### Shear modulus and elastic constant C44 across crystals that contain tin

We run PET-OMAD-S calculations in UPET on 9 crystals that contain tin and collect their shear modulus and elastic constant C44 in the table below. The formula alone fixes the mean atomic mass, so that column needs no calculation.

```
crystal                mean atomic mass (u)  shear modulus (GPa)  C44 (GPa)
SnC7 (P-43m)                           25.3               190.62        237
Si3Sn3N8 (R3)                          39.5                70.15         66
Sc3SnB (Pm-3m)                         52.9                68.47         59
Pt2SnBi (P-6m2)                       179.5                37.38         37
Si3Sn (P3m1)                           50.7                36.11         30
Si3Ge3Sn2 (R3m)                        67.4                31.33         27
SiSn7 (P-43m)                         107.4                17.56         22
Li2AgAuSn2 (P-6m2)                     92.7                 8.84          9
LuHgSn (half-Heusler)                 164.8                 5.17          6
```

SnC7 has the highest shear modulus in the table, 190.62 GPa, and LuHgSn has the lowest, 5.17 GPa. The order by elastic constant C44 and the order by shear modulus match, crystal for crystal.